### Point defects in crystals that contain oxygen and their calculated change in volume per atom, distance to the site's neighbours and maximum gap near the Fermi level

Calculations with PBEsol in the unnamed code provide the change in volume per atom, distance to the site's neighbours and maximum gap near the Fermi level of the 8 point defects in crystals that contain oxygen compiled below.

| crystal | crystal structure | defect | change in volume (%) | mean distance to neighbours (Å) | max. gap near the Fermi level (eV) |
|---|---|---|---|---|---|
| La2Ti2O7 | Cmc2_1 | 7.14% As | 13.2 | 2.53 | 0.32 |
| LiO | P6_3/mmc | K-doped, cell of 32 atoms | 11.1 | 2.29 | 1.99 |
| Li7BiO6 | R3 | F-doped, cell of 28 atoms | 3.7 | 2.08 | 1.92 |
| LiLa2FeO6 | R-3 | Hf-doped, cell of 40 atoms | 0.3 | 2.43 | 0.83 |
| La2SeO2 | P-3m1 | Eu-doped, cell of 30 atoms | -0.6 | 2.37 | 2.22 |
| ScNbO4 | P2/c | 12.5% V | -1.1 | 1.92 | 2.65 |
| SrTiO3 | I4/mcm | V-doped, cell of 40 atoms | -1.9 | 2.67 | 1.86 |
| HfTi3O8 | Amm2 | 12.5% F | -3.2 | 1.97 | 2.91 |

For the majority of entries, a larger distance to the site's neighbours is accompanied by a smaller maximum gap near the Fermi level. Comparing Eu-doped La2SeO2 with F-doped Li7BiO6 gives a counterexample. The distance to the site's neighbours of Eu-doped La2SeO2 (2.37 Å) exceeds that of F-doped Li7BiO6 (2.08 Å), while the maximum gap near the Fermi level of Eu-doped La2SeO2 (2.22 eV) is larger than that of F-doped Li7BiO6 (1.92 eV). The 3 crystals that contain lanthanum have a mean distance to the site's neighbours of 2.44 Å, the others one of 2.19 Å. The distance to the site's neighbours ranges from 1.92 Å for ScNbO4 with 12.5% V to 2.67 Å for V-doped SrTiO3.